I ran PBE calculations in VASP 6.6.1 for 8 crystals of space group P3m1 and collected their band gap and formation energy in the table below. The mean atomic mass in the table is not a calculated result. It follows directly from the chemical formula.

```
crystal	mean atomic mass (u)	band gap (eV)	formation energy (eV/atom)
K2NaNb3O9	35	2.4	-2.55
Cd6Se5S	92	0.6	-0.62
K2NaNb3S9	45	0.5	-0.93
K2NaNb3Se9	73	0.2	-0.74
In4SbAs3	101	0.0	-0.18
HgSnAsN	102	0.0	0.49
SiGe5	65	0.0	0.01
Ta2NbSi3C6	51	0.0	0.02
```

In K2NaNb3O9 2.4 eV, K2NaNb3S9 0.5 eV, K2NaNb3Se9 0.2 eV, where a single element is replaced by the next one down its group each time, the band gap decreases throughout. In general, a higher formation energy goes with a smaller band gap in this set, with some exceptions.

One exception is Cd6Se5S: its formation energy is higher than that of K2NaNb3S9 (-0.62 eV/atom against -0.93 eV/atom), yet its band gap is larger (0.6 eV against 0.5 eV). Crystals that contain potassium (3 of them) average 1.0 eV in band gap, while the remaining ones average 0.1 eV.

As usual with PBE, these band gaps are probably smaller than measured ones.